For 12 crystals of space group Pmmm, the formation energy and shear modulus were calculated with PET-OMat-S using UPET, and the results are given below.

```
crystal     formation energy (eV/atom)  shear modulus (GPa)
YSc2N3                          -1.847                134.1
In2Pt10AsP                      -0.391                 57.0
AlNiCu                          -0.165                 48.9
Fe2CoCu                          0.081                 52.2
CoCu7                            0.063                 53.9
TaCoRhIr                        -0.504                160.9
Zn6Ni5Au                        -0.237                 55.8
Nb2CoNi                         -0.090                 39.2
Li2Al3Ga                         0.108                 21.3
MnAlNiIr                        -0.491                 64.8
HfTiTa2Si4                      -0.349                 58.4
Cu5Pt                           -0.064                 49.8
```

The highest shear modulus was found for TaCoRhIr, at 160.9 GPa. The lowest shear modulus belonged to Li2Al3Ga, at 21.3 GPa. As a tendency, the formation energy was lower for crystals with a higher shear modulus. One exception was Fe2CoCu: its shear modulus was higher than that of Nb2CoNi (52.2 GPa against 39.2 GPa), yet its formation energy was higher (0.081 eV/atom against -0.090 eV/atom). Another exception was found for CoCu7 and AlNiCu. The shear modulus of CoCu7, 53.9 GPa, was higher than that of AlNiCu, 48.9 GPa, but the formation energy of CoCu7, 0.063 eV/atom, was higher than that of AlNiCu, -0.165 eV/atom.